## Calculated maximum atomic spin moment and maximum gap near the Fermi level for point defects in crystals that contain germanium

The table lists maximum atomic spin moment and maximum gap near the Fermi level for 9 point defects in crystals that contain germanium, calculated with r2SCAN+D3(BJ) in VASP. Structures were relaxed beforehand with PBE.

\begin{tabular}{lrrrr}
\hline
crystal & crystal structure & defect & max. spin moment of an atom (μB) & max. gap near the Fermi level (eV) \\
\hline
GeSn3O8 & Immm & Sn vacancy (site 2 of 2), cell of 23 atoms & 0.54 & 0.64 \\
MgGeP2 & I-42d & Mg vacancy, cell of 31 atoms & 0.20 & 1.19 \\
SiGe5N8 & Pm & Ge vacancy (site 4 of 5), cell of 41 atoms & 0.67 & 1.40 \\
Si5GeN8 & Pm & 12.5\% O & 0.34 & 1.54 \\
Zn2GeSnO6 & R3 & Sn vacancy, cell of 39 atoms & 0.39 & 1.74 \\
Si3GeO8 & Immm & Sb-doped, cell of 48 atoms & 0.33 & 2.66 \\
Si3Ge3N8 & C2 & Al-doped, cell of 28 atoms & 0.08 & 2.89 \\
Mg2GeSnO6 & R3 & Al-doped, cell of 40 atoms & 0.11 & 3.61 \\
BaGeF6 & R-3m & Al-doped, +1.6\% biaxial strain in the (0001) plane, cell of 32 atoms & 0.14 & 6.32 \\
\hline
\end{tabular}

Maximum gap near the Fermi level is largest for Al-doped BaGeF6 (6.32 eV) and smallest for the Sn vacancy in GeSn3O8 (0.64 eV). On the whole, maximum atomic spin moment runs against maximum gap near the Fermi level: the larger the maximum gap near the Fermi level, the smaller the maximum atomic spin moment, with exceptions. Compare the Sn vacancy in Zn2GeSnO6 and the Mg vacancy in MgGeP2. The Sn vacancy in Zn2GeSnO6 has a larger maximum gap near the Fermi level (1.74 eV vs 1.19 eV), but its maximum atomic spin moment is larger: 0.39 μB vs 0.20 μB.